Crystals of four elements, minimum direct gaps

Computed with PBE (GPAW 26.7.0): minimum direct gaps for 9 crystals of four elements. The mean atomic mass is not a computed result, it follows from the formula.

| crystal | structure | mean atomic mass (u) | minimum direct gap (eV) |
|---|---|---|---|
| BaTi2SnO6 | P4mm | 45 | 2.061 |
| ZrSn2Pb3O9 | Cmm2 | 73 | 2.600 |
| Zn3CdTe3S | Pmm2 | 90 | 0.558 |
| Li2NbSbO6 | R3 | 32 | 2.829 |
| Na4ZrCO6 | C2 | 24 | 3.614 |
| Mg3CdHgSe5 | Imm2 | 78 | 1.160 |
| TaPb2AsO6 | Fm-3m | 77 | 1.156 |
| HfSi2Ge3N8 | Pm | 40 | 2.300 |
| CaSn2PbO6 | I-42m | 58 | 1.876 |

Na4ZrCO6 has the largest minimum direct gap (3.614 eV), Zn3CdTe3S the smallest (0.558 eV). The minimum direct gap and the mean atomic mass tend to move in opposite directions: larger minimum direct gap, lower mean atomic mass. ZrSn2Pb3O9 and BaTi2SnO6 go against this: ZrSn2Pb3O9 has the larger minimum direct gap (2.600 eV vs 2.061 eV), yet its mean atomic mass is higher (73 u vs 45 u). Averaged over the 6 crystals that contain oxygen, the minimum direct gap is 2.356 eV, against 1.339 eV for the rest.